## Calculated values: volume per atom, density and shortest interatomic distance of crystals that contain platinum

For 11 crystals that contain platinum I calculated volume per atom, density and shortest interatomic distance with PBEsol. The runs were done in the unnamed code, and the results are in the table.

```
crystal   structure  volume per atom (Å³)  density (g/cm³)  shortest distance (Å)
Sn4Pt          Ccce                  23.5              9.5                  2.788
Bi2Pt          Pa-3                  25.3             13.4                  2.777
TiPt3    Cu3Au type                  14.8             17.7                  2.757
Hg4Pt         Im-3m                  24.2             13.7                  2.697
Ba3PtC        Pm-3m                  31.2              6.6                  2.693
PtSb2          Pa-3                  22.5             10.8                  2.679
MnPt         P4/mmm                  14.3             14.5                  2.679
CuPt           R-3m                  13.4             16.0                  2.634
GaPt          P2_13                  14.7             14.9                  2.587
AlPt3        I4/mcm                  14.6             17.5                  2.576
PtS        P4_2/mmc                  18.3             10.3                  2.306
```

Sorting by density roughly reverses the order by volume per atom, with a higher density usually meaning a smaller volume per atom. Compare TiPt3 with MnPt: density 17.7 g/cm³ against 14.5 g/cm³, so TiPt3 has the higher density. Its volume per atom, 14.8 Å³, is still larger than the 14.3 Å³ of MnPt. TiPt3 has the larger volume per atom but is still denser than MnPt, because its atoms are heavier on average: 158 u against 125 u. Density is mean atomic mass over volume per atom, and the mass difference outweighs the volume difference. The density of TiPt3 is the highest in the set (17.7 g/cm³), and that of Ba3PtC is the lowest (6.6 g/cm³).